Crystals that contain gallium: transverse speed of sound, formation energy and estimated Vickers hardness

This table lists the transverse speed of sound, formation energy and estimated Vickers hardness of 19 crystals that contain gallium, calculated with PET-MAD-S 1.6 in UPET 0.3.1.

```
crystal        structure  transverse speed of sound (km/s)  formation energy (eV/atom)  estimated Vickers hardness (GPa)
GaIn2B3Sb6          P3m1                             2.267                       0.291                                 5
Al2Ga2InSb5          R3m                             2.248                      -0.234                                 4
AlGa5As3PN2           Pm                             3.210                      -0.293                                 8
GaIn3Sb2As2         Fmm2                             2.111                      -0.284                                 4
Ga2InSb3            P3m1                             2.122                      -0.217                                 4
GaInP2             P-4m2                             2.968                      -0.421                                 6
Ga5AsP2N2             Cm                             3.512                      -0.368                                10
GaIn3N4               Pm                             3.084                      -0.228                                10
Al3Ga4InSb8          R3m                             2.276                      -0.239                                 4
Ga3InSb2P2          Fmm2                             2.560                      -0.277                                 5
Al3GaSb2As2         Cmm2                             2.768                      -0.378                                 5
Ga2InSb2P          I-4m2                             2.306                      -0.227                                 4
AlGa5As3P3            Pm                             3.145                      -0.504                                 7
AlGa3SbAs3          Pmm2                             2.764                      -0.417                                 6
Al3Ga2InSb4P2         C2                             2.643                      -0.316                                 5
Ga2SbAs              R3m                             2.522                      -0.311                                 5
Ga5AsN4               Cm                             3.755                      -0.441                                13
Ga2InP3             P3m1                             3.087                      -0.439                                 6
Al6GaAs6P             Cm                             3.301                      -0.606                                 6
```

Within the table, the formation energy is highest for GaIn2B3Sb6, at 0.291 eV/atom, and lowest for Al6GaAs6P, at -0.606 eV/atom. Across the table, the transverse speed of sound mostly falls as the formation energy rises, though not in every case. The tendency does not hold for GaIn3N4 and Ga2SbAs. Although the formation energy of GaIn3N4 is higher (-0.228 eV/atom compared with -0.311 eV/atom), its transverse speed of sound, 3.084 km/s, is higher than that of Ga2SbAs, 2.522 km/s. GaIn3N4 and Ga2InSb2P differ little in the formation energy, at -0.228 eV/atom and -0.227 eV/atom, but their transverse speed of sound, 3.084 km/s and 2.306 km/s, is distinctly different.